Computed density of states near the Fermi level and defect formation energy for point defects in crystals that contain tungsten

The table below holds the density of states near the Fermi level and defect formation energy of 11 point defects in crystals that contain tungsten. All values were calculated with rev-vdW-DF2 in Quantum ESPRESSO.

```
crystal    crystal structure                                             defect  DOS within 0.4 eV of the Fermi level (states/eV per atom)  defect formation energy (eV)
ZrWSb2Cl2              P-6m2                 W-on-Sb antisite, cell of 24 atoms                                                        0.3                         1.321
NbWSeS3                 P3m1                 W-on-Se antisite, cell of 24 atoms                                                        0.5                         4.540
WC                       R3m          W vacancy (site 1 of 2), cell of 27 atoms                                                        0.5                         3.920
NbWTe4                 P-6m2  W-on-Te antisite (next to 3 Nb), cell of 24 atoms                                                        0.3                         3.525
TaWTeS3                 P3m1                   W interstitial, cell of 25 atoms                                                        0.4                         0.936
NbW2MoSe8              P-6m2                 Se-on-W antisite, cell of 36 atoms                                                        0.3                         4.298
TaWSe4                 P-6m2                Se-on-Ta antisite, cell of 24 atoms                                                        0.2                         3.680
TiWMo2S8               P-6m2                   H interstitial, cell of 37 atoms                                                        0.3                         1.401
TaWMoS6                   Cm    W-on-S antisite (site 5 of 6), cell of 27 atoms                                                        0.2                         4.940
NbWTe2Se2               P3m1  Se-on-Te antisite (next to 3 W), cell of 24 atoms                                                        0.5                        -0.742
TaWS4                  P-6m2                        W vacancy, cell of 23 atoms                                                        0.6                         6.058
```

No evident pattern links the density of states near the Fermi level to the defect formation energy among these crystals. Averaged over the 3 crystals that contain tellurium, the defect formation energy is 1.240 eV, against 3.770 eV for the rest. All defects are taken as neutral, with energies for atoms exchanged with the pure elements.